# Minimum optical phonon frequency and density of states near the Fermi level of crystals that contain copper: calculated values

The minimum optical phonon frequency and density of states near the Fermi level of 9 crystals that contain copper are given below. These values come from calculations with PBEsol in the unnamed plane-wave code.

```
crystal        structure  min. optical phonon at Γ (cm⁻¹)  DOS within 0.2 eV of the Fermi level (states/eV per atom)
AlCu2Mo            F-43m                           170.65                                                      0.969
NiCu2Bi          Heusler                            84.96                                                      0.365
CuPTe2              R-3m                            99.51                                                      0.363
AlCuAg2             Pmm2                            80.17                                                      0.309
Ba2MnCu2Se2O2     I4/mmm                            37.72                                                      0.309
Cu3AsS4            P-43m                            80.73                                                      0.308
Cu2AgSn             Amm2                            50.17                                                      0.262
CuGeSN            P6_3mc                          −179.71                                                      0.185
CaCuSb          P6_3/mmc                            36.30                                                      0.168
```

Of all the crystals, AlCu2Mo has the highest density of states near the Fermi level, with 0.969 states/eV per atom. At the other end stands CaCuSb, with 0.168 states/eV per atom. Compare any two crystals in the table. In most cases, the one with the higher minimum optical phonon frequency also has the higher density of states near the Fermi level. An example against the trend is Cu3AsS4 compared with Ba2MnCu2Se2O2. With 80.73 cm⁻¹ against 37.72 cm⁻¹, Cu3AsS4 has the higher minimum optical phonon frequency. Its density of states near the Fermi level, however, is lower: 0.308 states/eV per atom against 0.309 states/eV per atom.

Look at the signs of the phonon frequencies in the table. A negative value marks an imaginary frequency. Such a frequency tells us that this form of the structure is not stable.